Computed minimum optical phonon frequency, maximum zone-centre phonon frequency without LO shift and formation energy of crystals of three elements

Each row holds one of 16 crystals of three elements. The columns give the minimum optical phonon frequency, maximum zone-centre phonon frequency without LO shift and formation energy, calculated with MACE-MPA-0 in MACE.

```
crystal	min. optical phonon at Γ (cm⁻¹)	max. phonon at Γ, no LO shift (cm⁻¹)	formation energy (eV/atom)
Co3Ni8Pt (C2/m)	98.02	275.6	0.000
AlCuIr (Pmmm)	-108.73	339.7	0.156
VPtSi (half-Heusler)	211.87	263.9	-0.462
La5YO9 (P3m1)	47.19	502.9	-3.594
Ge4Se3S (Pm-3m)	-127.02	99.3	-0.211
Na3SbO4 (P-43n)	48.30	716.2	-1.689
Sc3GaN (Pm-3m)	167.94	430.8	-1.185
SrGaIn (Pnma)	47.68	158.8	-0.467
Mn3FeTe4 (C2/m)	24.27	153.7	-0.067
LuNbO4 (P-4m2)	-157.70	628.6	-3.119
LaLuO3 (R-3c)	-118.47	633.4	-3.687
TaCrN2 (P4/mmm)	-98.95	429.9	-0.709
MnCoNi2 (R3m)	100.52	239.9	0.032
Ta3MoSi2 (Fmm2)	85.62	330.6	-0.495
LiAu7O4 (C2/m)	24.73	674.7	-0.275
NiSiGe (half-Heusler)	198.07	252.2	-0.214
```

Among these crystals, the formation energy is highest for AlCuIr (0.156 eV/atom). It is lowest for LaLuO3 (−3.687 eV/atom). The maximum zone-centre phonon frequency without LO shift mostly falls as the formation energy rises. Crystals with a higher formation energy usually show a lower maximum zone-centre phonon frequency without LO shift.

AlCuIr and SrGaIn form an exception. The formation energy of AlCuIr is 0.156 eV/atom, against −0.467 eV/atom for SrGaIn. The maximum zone-centre phonon frequency without LO shift of AlCuIr is 339.7 cm⁻¹, which is higher than the 158.8 cm⁻¹ of SrGaIn. Split the table by whether the crystals contain oxygen. The 5 that do have a mean formation energy of −2.473 eV/atom. The others average −0.329 eV/atom.

Negative entries in the phonon table denote imaginary frequencies. An imaginary frequency shows that the structure is not stable in this form.